**Calculated energy above the bulk, electron affinity and ionisation energy of sheets that contain hafnium**

In the table that follows, 8 sheets that contain hafnium are listed together with their energy above the bulk, electron affinity and ionisation energy. These values were not measured but calculated, with r2SCAN+D3(BJ) in GPAW.

| crystal | form | energy above the bulk (J/m²) | electron affinity (eV) | ionisation energy (eV) |
|---|---|---|---|---|
| ZrHf2TiSe8 | 2 layers | 0.370 | 5.294 | 5.76 |
| Hf2TiSe3S3 | 2 layers | 0.365 | 5.476 | 5.96 |
| ZrHfSe3S | single layer | 0.332 | 5.175 | 6.05 |
| Hf4Se3S5 | single layer | 0.319 | 5.026 | 6.26 |
| Hf2TiS6 | 2 layers | 0.363 | 5.647 | 6.50 |
| Hf2SnS6 | 2 layers | 0.314 | 5.538 | 6.90 |
| HfSn3S8 | 2 layers | 0.300 | 5.754 | 6.93 |
| HfSn2S6 | single layer | 0.287 | 5.544 | 6.96 |

The highest energy above the bulk in the table was that of ZrHf2TiSe8, 0.370 J/m², and the lowest was that of HfSn2S6, 0.287 J/m². The energy above the bulk and the ionisation energy largely ran against each other: a higher energy above the bulk usually came with a lower ionisation energy. This did not hold for Hf2TiS6 and ZrHfSe3S. The energy above the bulk of Hf2TiS6 was higher (0.363 J/m² against 0.332 J/m²), while its ionisation energy was higher (6.50 eV against 6.05 eV).